Table of density and mean nearest-neighbour distance for crystals of space group P-6m2

This entry collects density and mean nearest-neighbour distance for 16 crystals of space group P-6m2. The values come from PBEsol calculations carried out in SIESTA. No calculation is needed for the mean atomic mass, which is determined by the formula.

```
crystal    density (g/cm³)  mean atomic mass (u)  mean nearest-neighbour distance (Å)
SrAg4Au                9.5                   119                                2.876
In6SiS                 5.2                    94                                2.705
HfNbP2                 8.3                    83                                2.519
InCu4Ag                9.3                    79                                2.518
Y2Mg3In3               4.7                    74                                3.007
LaAgO2                 6.5                    70                                2.384
HfGaP2F                5.8                    66                                2.333
VWN2                  11.7                    66                                2.110
Co2PBr                 6.8                    57                                2.324
Cu3SeO2                6.2                    50                                1.957
Y2GaInO6               5.7                    46                                2.070
LiCo6P4                6.7                    44                                2.247
Ti7NbS8                4.9                    43                                2.455
Li2AgSbO4              4.9                    38                                2.093
CoBC                   6.0                    27                                1.838
Al2CO                  3.2                    20                                2.001
```

The mean atomic mass and the mean nearest-neighbour distance tend to go up and down together across the table. Ti7NbS8 and VWN2 run against this trend. The mean nearest-neighbour distance of Ti7NbS8 is larger (2.455 Å versus 2.110 Å), while its mean atomic mass is lower (43 u versus 66 u).

Likewise, Li2AgSbO4 has a larger mean nearest-neighbour distance than Cu3SeO2 (2.093 Å and 1.957 Å respectively), although its mean atomic mass, 38 u, is lower than the 50 u found for Cu3SeO2. The mean nearest-neighbour distance ranges from 1.838 Å for CoBC to 3.007 Å for Y2Mg3In3.